Table of mean nearest-neighbour distance, energy above the bulk and layer spacing for sheets that contain selenium

Here we collect 17 sheets that contain selenium. For each, the mean nearest-neighbour distance, energy above the bulk and layer spacing were calculated with SevenNet-l3i5+D3(BJ), using SevenNet 0.13.0.

| crystal | form | mean nearest-neighbour distance (Å) | energy above the bulk (J/m²) | layer spacing (Å) |
|---|---|---|---|---|
| Ga4In2SeS5 | 2 layers | 2.402 | 0.3 | 7.91 |
| Mo4Se7S | 2 layers | 2.495 | 0.5 | 6.32 |
| Al2TeSe | 3 layers | 2.557 | 0.2 | 8.68 |
| In4TeSeS2 | 2 layers | 2.595 | 0.2 | 8.62 |
| In2SeS | 2 layers | 2.600 | 0.3 | 8.35 |
| HfSn2Se5S | 2 layers | 2.651 | 0.4 | 6.05 |
| HfSe2 | 2 layers | 2.671 | 0.4 | 6.16 |
| Bi2Sb2Te2SeS3 | 2 layers | 2.712 | 0.5 | 9.07 |
| In6Te3Se2S | 2 layers | 2.716 | 0.4 | 14.48 |
| SnSe2 | 5 layers | 2.729 | 0.3 | 6.16 |
| Bi2SeS2 | 2 layers | 2.796 | 0.3 | 9.23 |
| BiSb3Te2Se4 | 2 layers | 2.855 | 0.4 | 9.56 |
| Bi2Se3 | 2 layers | 2.902 | 0.4 | 9.54 |
| Sb4Te3Se3 | 2 layers | 2.911 | 0.4 | 9.76 |
| Bi2Sb2Te3Se3 | 2 layers | 2.917 | 0.4 | 9.77 |
| Bi2TeSeS | 2 layers | 2.947 | 0.4 | 9.59 |
| Bi2Te2Se | 2 layers | 3.053 | 0.4 | 9.99 |

There is a general tendency for the layer spacing to be larger in crystals whose mean nearest-neighbour distance is larger. Not every pair follows this. Although SnSe2 has a larger mean nearest-neighbour distance than Al2TeSe (2.729 Å against 2.557 Å), its layer spacing is smaller (6.16 Å against 8.68 Å). HfSn2Se5S and Ga4In2SeS5 form a further exception. The mean nearest-neighbour distance of HfSn2Se5S is larger (2.651 Å against 2.402 Å for Ga4In2SeS5), while the layer spacing of HfSn2Se5S is smaller, with 6.05 Å against 7.91 Å. The mean nearest-neighbour distance of In6Te3Se2S (2.716 Å) is close to that of SnSe2 (2.729 Å). Their layer spacing, however, is quite different, 14.48 Å for In6Te3Se2S and 6.16 Å for SnSe2. The mean layer spacing is 9.95 Å among the 9 crystals that contain tellurium and 7.46 Å among the rest.